**Summary of volume per atom and Fermi velocity across crystals that contain silicon**

For 6 crystals that contain silicon, the table lists volume per atom and Fermi velocity. These are calculated values, obtained with PBE in GPAW 26.7.0.

| crystal | structure | volume per atom (Å³) | mean Fermi velocity (×10⁵ m/s) |
|---|---|---|---|
| Co2Si | antifluorite | 12.3 | 2.967 |
| SiSn | I-4m2 | 21.9 | 12.041 |
| Hf2SiC | R-3m | 15.7 | 5.798 |
| NiPtSiGe | P4mm | 14.2 | 5.910 |
| SiPb3 | P-4m2 | 36.9 | 5.945 |
| CaSi2 | CdI2 type | 21.7 | 6.352 |

On the whole, crystals with a larger volume per atom also have a higher Fermi velocity, though not without exceptions. There are exceptions, such as Hf2SiC compared with NiPtSiGe. The volume per atom is larger for Hf2SiC, at 15.7 Å³ rather than 14.2 Å³, and yet the Fermi velocity is lower, at 5.798 ×10⁵ m/s rather than 5.910 ×10⁵ m/s. The volume per atom is largest for SiPb3, at 36.9 Å³, and smallest for Co2Si, at 12.3 Å³.